Crystals of space group Immm that contain nitrogen: lattice parameter b, Young's modulus and lattice parameter a

The table lists the lattice parameter b, Young's modulus and lattice parameter a of 14 crystals of space group Immm that contain nitrogen, calculated with PET-MAD-S 1.6 in UPET 0.3.1. Such calculations leave open whether all these crystals can be made. Several of them exist only on paper.

| crystal | b (Å) | Young's modulus (GPa) | a (Å) |
|---|---|---|---|
| AlGa2N3 | 4.159 | 417 | 2.9359 |
| Ti4VN5 | 4.216 | 371 | 2.9836 |
| NbV2CN2 | 4.273 | 344 | 2.9838 |
| Al2InN3 | 4.328 | 360 | 2.9843 |
| HfTi4N5 | 4.314 | 367 | 3.0492 |
| HfTi2N3 | 4.358 | 353 | 3.0744 |
| ZrTi2N3 | 4.394 | 358 | 3.0842 |
| Zr2HfTi2N5 | 4.472 | 345 | 3.1488 |
| Sc2InN3 | 4.557 | 314 | 3.2230 |
| Sc3In2N5 | 4.565 | 310 | 3.2232 |
| Zr4Hf3N7 | 4.566 | 327 | 3.2308 |
| Zr2HfCN2 | 4.610 | 366 | 3.2604 |
| YSc2N3 | 4.654 | 334 | 3.2654 |
| Y2In3N5 | 4.808 | 238 | 3.3568 |

No crystal in the table exceeds the lattice parameter b of Y2In3N5, which is 4.808 Å, and none falls below that of AlGa2N3, which is 4.159 Å. There is a general tendency for the lattice parameter a to be larger where the lattice parameter b is larger.

The tendency does not hold for Al2InN3 and HfTi4N5. The lattice parameter b of Al2InN3, 4.328 Å, is larger than that of HfTi4N5, 4.314 Å, but its lattice parameter a, 2.9843 Å, is smaller than the 3.0492 Å of HfTi4N5. The 3 crystals that contain scandium have a mean lattice parameter b of 4.592 Å. For the others the mean is 4.409 Å.